### Crystals that contain lead compared by effective hole mass, effective electron mass and band gap

For 6 crystals that contain lead, the effective hole mass, effective electron mass and band gap were calculated with TASK using GPAW, and the results are collected below. Each crystal structure had first been relaxed with PBE, and these calculations build on that. Keep in mind that the mean atomic mass comes straight from the formula, not from the calculations.

| crystal | hole mass (mₑ) | mean atomic mass (u) | electron mass (mₑ) | band gap (eV) |
|---|---|---|---|---|
| CaHgPbSe3 (P-6) | 0.52 | 114.13 | 0.6 | 0.81 |
| ZnPbTeSe (R3m) | 0.49 | 119.79 | 0.5 | 1.66 |
| ZrHfPb2O6 (P4mm) | 0.72 | 78.01 | 0.4 | 3.59 |
| Cd5Pb3Te8 (Cm) | 0.82 | 137.78 | 0.3 | 1.86 |
| Si3PbC4 (P3m1) | 0.55 | 42.44 | 0.3 | 1.08 |
| SiPbC2 (P3m1) | 0.18 | 64.83 | 0.1 | 0.51 |

The band gap ranges from 0.51 eV for SiPbC2 up to 3.59 eV for ZrHfPb2O6. A larger effective hole mass tends to come with a larger band gap in this table. CaHgPbSe3 does not fit this tendency. Its effective hole mass is larger than that of ZnPbTeSe (0.52 mₑ against 0.49 mₑ), yet its band gap is smaller (0.81 eV against 1.66 eV).